Computed density, net spin moment per atom and volume per atom of selected crystals of four elements

We calculated the density, net spin moment per atom and volume per atom of 6 crystals of four elements with PBEsol, using GPAW. The results are collected in the table. The mean atomic mass is given by the formula of each crystal and was not computed.

<table>
<tr><th>crystal</th><th>density (g/cm³)</th><th>net moment per atom (μB)</th><th>volume per atom (Å³)</th><th>mean atomic mass (u)</th></tr>
<tr><td>NbMnCo3Cu3 (P-4m2)</td><td>9.11</td><td>0.63</td><td>11.7</td><td>64.4</td></tr>
<tr><td>Mn3Al5Cu3Hg (P4mm)</td><td>7.16</td><td>0.54</td><td>13.4</td><td>57.6</td></tr>
<tr><td>Sr2ZrRuO6 (I4/m)</td><td>6.03</td><td>0.20</td><td>12.8</td><td>46.4</td></tr>
<tr><td>TiCo2SnO6 (R3)</td><td>5.97</td><td>0.60</td><td>10.6</td><td>38.0</td></tr>
<tr><td>Mn3Al6CoCu2 (P4/mmm)</td><td>5.66</td><td>0.51</td><td>12.5</td><td>42.7</td></tr>
<tr><td>RbNaNiF4 (I4mm)</td><td>3.85</td><td>0.29</td><td>15.0</td><td>34.7</td></tr>
</table>

On the whole, a larger volume per atom goes together with a smaller net spin moment per atom in this table. One exception is NbMnCo3Cu3. Its volume per atom is larger than that of TiCo2SnO6 (11.7 Å³ against 10.6 Å³), and still its net spin moment per atom, at 0.63 μB, is larger than that of TiCo2SnO6, at 0.60 μB. No crystal in the table exceeds the net spin moment per atom of NbMnCo3Cu3, which is 0.63 μB, and none falls below that of Sr2ZrRuO6, which is 0.20 μB. The mean net spin moment per atom is 0.58 μB for the 3 crystals that contain cobalt and 0.34 μB for all others.